# Calculated elastic constant C13 and bulk modulus of crystals that contain silicon

This table gives elastic constant C13 and bulk modulus for 11 crystals that contain silicon. The values are not measured. They were calculated with PET-OMAD-S, using UPET.

| crystal | structure | C13 (GPa) | bulk modulus (GPa) |
|---|---|---|---|
| Ir6Si2Ge | P-6 | 185.10 | 251.1 |
| Ta6AlSiC4 | P-6m2 | 184.01 | 222.3 |
| Ru4Si3C | R3 | 131.98 | 219.0 |
| VSi5C6 | P-4m2 | 145.01 | 209.8 |
| MgSiO3 | R-3 | 76.77 | 196.7 |
| Si7PbC8 | R3m | 62.79 | 193.8 |
| Zr2Pd12Si3Ge | P-6 | 154.29 | 181.9 |
| Si3Sn3N8 | R3 | 124.24 | 173.4 |
| Y6SiPbC2 | P4/mmm | 25.35 | 80.2 |
| Si7GeSn2 | R3m | 39.58 | 70.6 |
| ZnHgSiSe4 | I-4 | 25.46 | 39.5 |

Crystals with a higher elastic constant C13 mostly have a higher bulk modulus as well. This is a tendency, not a strict rule. The tendency does not hold for Zr2Pd12Si3Ge and Ru4Si3C. For Zr2Pd12Si3Ge, the elastic constant C13 is 154.29 GPa and the bulk modulus is 181.9 GPa. For Ru4Si3C, they are 131.98 GPa and 219.0 GPa. So Zr2Pd12Si3Ge has the higher elastic constant C13 but the lower bulk modulus. Ir6Si2Ge has the highest elastic constant C13, 185.10 GPa. Y6SiPbC2 has the lowest, 25.35 GPa.